## Formation energy, elastic constant C12 and density of crystals of three elements, calculated values

The table below gives the formation energy, elastic constant C12 and density of 8 crystals of three elements, as calculated with PET-MAD-S 1.6 in UPET 0.3.1.

```json
[
  {"crystal": "MgSnBi2", "structure": "R3m", "formation energy (eV/atom)": -0.03, "C12 (GPa)": 31, "density (g/cm³)": 6.22},
  {"crystal": "HfTaAl2", "structure": "P3m1", "formation energy (eV/atom)": -0.05, "C12 (GPa)": 163, "density (g/cm³)": 9.52},
  {"crystal": "AlCu2Ag", "structure": "P3m1", "formation energy (eV/atom)": -0.06, "C12 (GPa)": 85, "density (g/cm³)": 7.97},
  {"crystal": "Al5In3Sb8", "structure": "P3m1", "formation energy (eV/atom)": -0.23, "C12 (GPa)": 34, "density (g/cm³)": 4.79},
  {"crystal": "LaZnHg2", "structure": "Heusler", "formation energy (eV/atom)": -0.39, "C12 (GPa)": 61, "density (g/cm³)": 10.71},
  {"crystal": "MgCuSe2", "structure": "P3m1", "formation energy (eV/atom)": -0.73, "C12 (GPa)": 43, "density (g/cm³)": 4.38},
  {"crystal": "Ca6As3P", "structure": "R-3m", "formation energy (eV/atom)": -1.09, "C12 (GPa)": 27, "density (g/cm³)": 2.59},
  {"crystal": "Zr2MoN3", "structure": "P-3m1", "formation energy (eV/atom)": -1.39, "C12 (GPa)": 188, "density (g/cm³)": 7.74}
]
```

Taken as a whole, the table shows a higher density for crystals whose elastic constant C12 is higher. An exception is found in Zr2MoN3 and LaZnHg2. The elastic constant C12 of Zr2MoN3 is higher (188 GPa against 61 GPa), but its density, at 7.74 g/cm³, is lower than that of LaZnHg2, at 10.71 g/cm³. At the upper end of the range in elastic constant C12 stands Zr2MoN3, with 188 GPa. At the lower end stands Ca6As3P, with 27 GPa.